For 14 crystals that contain iron, the maximum atomic spin moment and density of states near the Fermi level below were computed with PBE+U using GPAW 26.7.0. All structures had been relaxed with PBEsol first.

| crystal | structure | max. spin moment of an atom (μB) | DOS within 0.2 eV of the Fermi level (states/eV per atom) |
|---|---|---|---|
| La2AlFeO6 | P4/mmm | 4.174 | 0.03 |
| FeO | rock salt | 3.718 | 0.53 |
| LaTi2FeO6 | I-42m | 3.622 | 0.38 |
| Fe2SnPbO6 | Fm-3m | 3.816 | 0.28 |
| Li2FeCuO4 | I-4m2 | 3.875 | 0.18 |
| FeO | NiAs type | 3.691 | 0.37 |
| MnFeSb2O6 | R3 | 4.077 | 0.32 |
| Fe2RuBiO6 | R3 | 4.161 | 0.39 |
| Sr2FeCoO6 | P4/mmm | 3.584 | 0.41 |
| LaFeO3 | cubic perovskite | 4.201 | 0.13 |
| NbFePb2O6 | P4/mmm | 4.162 | 0.03 |
| Sr2FeCoO6 | Fm-3m | 3.619 | 0.50 |
| La2TiFeO6 | P4/mmm | 3.982 | 0.22 |
| Sr2VFeO6 | P4/mmm | 3.995 | 0.12 |

Crystals with a larger maximum atomic spin moment mostly have a lower density of states near the Fermi level. Compare Fe2RuBiO6 and Fe2SnPbO6: the maximum atomic spin moment is 4.161 μB against 3.816 μB, so larger for Fe2RuBiO6, but the density of states near the Fermi level of Fe2RuBiO6, 0.39 states/eV per atom, is higher than the 0.28 states/eV per atom of Fe2SnPbO6. The same holds for MnFeSb2O6 relative to Li2FeCuO4: with 4.077 μB against 3.875 μB, MnFeSb2O6 has the larger maximum atomic spin moment, and its density of states near the Fermi level is nevertheless higher, at 0.32 states/eV per atom against 0.18 states/eV per atom. Fe2RuBiO6 and NbFePb2O6 have nearly the same maximum atomic spin moment (4.161 μB, 4.162 μB) but clearly different densities of states near the Fermi level (0.39 states/eV per atom, 0.03 states/eV per atom).